All values in the table were calculated with PBEsol using VASP 6.6.1. They cover the surface energy and net spin moment per atom of 8 films with (11-20) faces.

| crystal | crystal structure | film | surface energy (J/m²) | net moment per atom (μB) |
|---|---|---|---|---|
| V2C(11-20) | CdI2 type | 7.2 Å | 3.7 | 0.16 |
| AlCo(11-20) | R-3m | 5.4 Å | 2.1 | 0.36 |
| NiPd(11-20) | WC type | 6.6 Å | 1.9 | 0.52 |
| MnSiSb2(11-20) | P3m1 | 6.0 Å | 0.4 | 0.91 |
| CaFeSO(11-20) | P6_3mc | 7.5 Å | 0.7 | 1.00 |
| Mn3Cd2Te5(11-20) | R3m | 6.8 Å | 0.3 | 1.48 |
| FeCoNi(11-20) | P3m1 | 6.2 Å | 2.7 | 1.71 |
| FeNi(11-20) | WC type | 4.9 Å | 2.6 | 1.77 |

Of all entries, the net spin moment per atom is largest for FeNi(11-20), at 1.77 μB, and smallest for V2C(11-20), at 0.16 μB. No systematic dependence of the net spin moment per atom on the surface energy is apparent. Crystals that contain iron, 3 in total, average 1.49 μB in net spin moment per atom. The remaining crystals average 0.69 μB.